Electron affinity, ionisation energy and minimum direct gap for films with (010) faces

I ran LDA calculations in GPAW 26.7.0 for 8 films with (010) faces, and the table gives the resulting electron affinity, ionisation energy and minimum direct gap. Structural relaxation was carried out separately, with r2SCAN, prior to these calculations.

| crystal | crystal structure | film | electron affinity (eV) | ionisation energy (eV) | minimum direct gap (eV) |
|---|---|---|---|---|---|
| GaIn2SbAs2(010) | Imm2 | 19.3 Å | 4.418 | 4.670 | 0.3 |
| ZrHfO4(010) | Pmmn | 5.4 Å | 2.763 | 5.137 | 2.4 |
| SrSO3(010) | P2_1/m | 7.9 Å | 2.126 | 5.901 | 4.0 |
| PbF2(010) | Pnma | 5.8 Å | 1.866 | 6.095 | 4.3 |
| HfTiSe4(010) | P2_1/m | 7.7 Å | 5.429 | 6.179 | 0.8 |
| PbO2(010) | Pbcn | 8.9 Å | 7.083 | 7.326 | 0.3 |
| PbCl2(010) | Pnma | 4.5 Å | 4.347 | 7.423 | 3.1 |
| ZrGeO4(010) | P2_1/c | 7.0 Å | 5.126 | 7.684 | 2.6 |

The electron affinity and the minimum direct gap broadly move in opposite directions. Crystals with a larger electron affinity mostly have a smaller minimum direct gap. One departure from the trend: HfTiSe4(010) has a larger electron affinity than GaIn2SbAs2(010) (5.429 eV versus 4.418 eV), while its minimum direct gap is larger (0.8 eV versus 0.3 eV). GaIn2SbAs2(010) and PbCl2(010) are practically equal in electron affinity (4.418 eV, 4.347 eV) yet differ clearly in minimum direct gap (0.3 eV, 3.1 eV).